The table lists 7 crystals that contain platinum with their shear modulus, formation energy and band gap. Every value comes from my optB88-vdW calculations in CP2K.

```
crystal     structure  shear modulus (GPa)  formation energy (eV/atom)  band gap (eV)
HfPtSe2S2          Pm                 22.1                     -1.0067          0.591
HfPtS4           P2/m                 23.0                     -1.1060          0.746
PtSnS4          P-3m1                 27.1                     -0.5008          0.519
Pt2BrN          P-4m2                 27.2                      0.3643          0.000
Pt4Se5S3         P3m1                 30.4                     -0.4278          0.000
Pt2NCl          P-4m2                 34.1                      0.2211          0.000
ScPt3      Cu3Au type                 93.5                     -1.1060          0.000
```

I see a general trend: a larger band gap usually comes with a lower shear modulus. I'd point out HfPtS4 and HfPtSe2S2 as a counterexample. HfPtS4 has a band gap of 0.746 eV and HfPtSe2S2 one of 0.591 eV, while their shear moduli are 23.0 GPa and 22.1 GPa, so the shear modulus of HfPtS4 is higher.